We calculated the substitution energy, distance to the site's neighbours and change in volume per atom of 13 thallium-doped crystals with MACE-MPA-0 in MACE 0.3.16, and the table collects the results.

| crystal | crystal structure | defect | substitution energy (eV) | mean distance to neighbours (Å) | change in volume (%) |
|---|---|---|---|---|---|
| MgPb2Te2Se | P3m1 | Tl-doped, cell of 24 atoms | 0.3 | 3.305 | 0.1 |
| In4CuAg3Te8 | P-4 | Tl-doped, cell of 32 atoms | 0.6 | 2.938 | 0.4 |
| SnPb3S4 | P4/mmm | Tl-doped, cell of 32 atoms | 0.1 | 3.129 | 0.5 |
| Ge7Sn | Amm2 | Tl-doped, cell of 32 atoms | 0.9 | 2.644 | 0.6 |
| Al2HgS4 | spinel | Tl-doped, cell of 28 atoms | 0.3 | 2.544 | 0.9 |
| MgZnCd2TeS3 | Pm | Tl-doped, cell of 32 atoms | 1.2 | 2.786 | 1.1 |
| BaIn2O4 | P2_1/m | Tl-doped, cell of 28 atoms | 2.2 | 2.337 | 1.2 |
| SiB3 | Imma | Tl-doped, cell of 64 atoms | 1.9 | 2.226 | 1.5 |
| NiSi3P4 | Fmm2 | Tl-doped, +0.75% biaxial strain in the (110) plane, cell of 32 atoms | 1.4 | 2.546 | 1.8 |
| Rb2KGaF6 | Fm-3m | Tl-doped, cell of 40 atoms | 2.4 | 2.601 | 2.1 |
| Zn3AlInO6 | R3m | Tl-doped, cell of 44 atoms | 2.5 | 2.200 | 2.2 |
| Lu2CdS4 | spinel | Tl-doped, cell of 28 atoms | 1.0 | 2.772 | 2.4 |
| WSi2 | P6_222 | Tl-doped, cell of 27 atoms | 4.4 | 2.731 | 2.6 |

A larger change in volume per atom tends to go with a higher substitution energy in this table. Tl-doped Lu2CdS4 and Tl-doped BaIn2O4 go against this tendency: Tl-doped Lu2CdS4 has the larger change in volume per atom (2.4 % against 1.2 %), yet its substitution energy, 1.0 eV, is lower than that of Tl-doped BaIn2O4, 2.2 eV.